### Computed values of maximum shift of a host atom and outward shift of the neighbours for point defects in crystals that contain iodine

Calculations with PBEsol, run in VASP, provide the maximum shift of a host atom and outward shift of the neighbours of the 12 point defects in crystals that contain iodine listed below.

```
crystal      crystal structure                                                      defect  max. shift of a host atom (Å)  mean outward shift of neighbours (Å)
Cs2RbI3                 I4/mmm                         Rb-on-Cs antisite, cell of 30 atoms                            0.1                                -0.088
Cs3Rb2I3Br2             I4/mmm  Br-on-I antisite (next to 2 Cs and 4 Rb), cell of 30 atoms                            0.2                                -0.088
CaMg2I6                      –           I vacancy (next to 3 Mg), sheet, cell of 26 atoms                            0.2                                -0.028
NaAlI4                    Pnma                                Na vacancy, cell of 23 atoms                            0.1                                -0.022
KLiAgI3                   Pmm2                                Li vacancy, cell of 23 atoms                            0.3                                -0.016
Cs2Mg2I3Br3              P-6m2                  Cs vacancy (site 2 of 2), cell of 29 atoms                            0.1                                 0.021
CsRbI2                  P4/mmm                         Cs-on-Rb antisite, cell of 32 atoms                            0.0                                 0.041
K5ICl4                    R-3m                  Cl vacancy (site 2 of 2), cell of 29 atoms                            0.0                                 0.046
NaI                  rock salt                                Na vacancy, cell of 31 atoms                            0.1                                 0.051
KNaI2                     R-3m                                 K vacancy, cell of 27 atoms                            0.1                                 0.057
Cd2AsI                     R3m                  Cd vacancy (4-fold site), cell of 27 atoms                            0.2                                 0.200
Rb2PtI6                  Fm-3m                          I-on-Pt antisite, cell of 36 atoms                            0.3                                 0.313
```

Within this set, the outward shift of the neighbours does not follow the maximum shift of a host atom in any recognizable way. Those 4 crystals in the table that contain caesium average -0.028 Å in outward shift of the neighbours, while the others average 0.075 Å.